# Table of lattice parameter a and maximum atomic spin moment for crystals of space group Pmmm that contain platinum

The table holds calculated lattice parameter a and maximum atomic spin moment for 9 crystals of space group Pmmm that contain platinum. The method was PBEsol, and the program was GPAW 26.7.0.

```
crystal	a (Å)	max. spin moment of an atom (μB)
Co2PdPt	2.6438	1.87
Mn2NiPt	2.8543	3.52
AlCo2Pt	2.6537	1.16
MnFePt2	2.7466	3.32
FeCoPt2	2.6764	2.90
FeNiPdPt	3.6313	3.09
Ni2PdPt	2.6737	0.77
Fe2Ni2PdPt3	3.8039	3.09
Mn2Zn4FePt	2.7046	3.07
```

As a rule, the lattice parameter a is larger in the crystals whose maximum atomic spin moment is larger. The rule is not strict. Not every pair follows the trend. Take Co2PdPt and Ni2PdPt, with a maximum atomic spin moment of 1.87 μB and 0.77 μB. The lattice parameter a values are 2.6438 Å and 2.6737 Å. So the lattice parameter a of Co2PdPt is smaller, against the trend.